# Table of minimum direct gaps for crystals that contain aluminium

This table covers 12 crystals that contain aluminium. Their minimum direct gaps were obtained from calculations with PBE in GPAW. The crystal structures were relaxed beforehand with PBEsol. Unlike the other columns, the mean atomic mass derives from the formula rather than from the calculations.

```
crystal,structure,minimum direct gap (eV),mean atomic mass (u)
Na2AlCoO4,C2/m,1.2,24
AlGa3Sb4,Pmm2,0.4,90
AlTlF4,C2/c,4.4,51
AlGaInAs3,C222_1,0.6,73
Al7InN8,P3m1,1.5,26
Al3GaSbAs3,Ima2,0.6,62
YAlGaN3,Cm,2.5,38
YAlAg2H8,I-4,1.0,28
AlNO4,P3_121,5.8,17
AlBAs2,P-4m2,0.7,47
AlInBN3,P3m1,1.0,32
Sc2AlAs2P,P-6m2,0.4,50
```

As the mean atomic mass increases, the minimum direct gap tends to decrease. Take AlTlF4 and YAlAg2H8. The mean atomic mass of AlTlF4 is higher, 51 u against 28 u, but its minimum direct gap, 4.4 eV, is larger than that of YAlAg2H8, 1.0 eV. The mean minimum direct gap is 0.6 eV for the 4 crystals that contain arsenic and 2.2 eV for all other crystals in the table.